**Calculated densities of states near the Fermi level for crystals of three elements**

We start from a table of 16 crystals of three elements. The columns give the densities of states near the Fermi level, which were obtained from PBE calculations run in VASP. One column is different: the mean atomic mass is simply taken from the formula of each crystal.

```
crystal    structure  mean atomic mass (u)  DOS within 0.2 eV of the Fermi level (states/eV per atom)
MgGa2Sb2        R-3m                    81                                                      0.158
Al3Sb2N        I-4m2                    56                                                      0.213
Hf2TaC3        P-3m1                    96                                                      0.232
Li3Ag3Sn2        R3m                    73                                                      0.258
NbSi4C5        I-4m2                    27                                                      0.298
NiPd2Si6        Immm                    49                                                      0.305
MgAu4Sn        F-43m                   155                                                      0.364
CuPtSn2         Pnnm                   124                                                      0.382
Al3Cu3Ir2      P-6m2                    82                                                      0.411
In3Te2S        P-3m1                   105                                                      0.445
ScZr3Si4        Imm2                    54                                                      0.449
Hf2PdH2       I4/mmm                    93                                                      0.677
YAlNi          P-62m                    58                                                      0.768
VNiPt           Imm2                   102                                                      0.838
Cr3ReSi4          R3                    57                                                      0.894
Ti3Al2W3         R32                    94                                                      1.127
```

If we sort by density of states near the Fermi level, Ti3Al2W3 comes out on top with 1.127 states/eV per atom and MgGa2Sb2 ends up last with 0.158 states/eV per atom. Plotting mean atomic mass against density of states near the Fermi level for this table would show a scatter without a clear trend.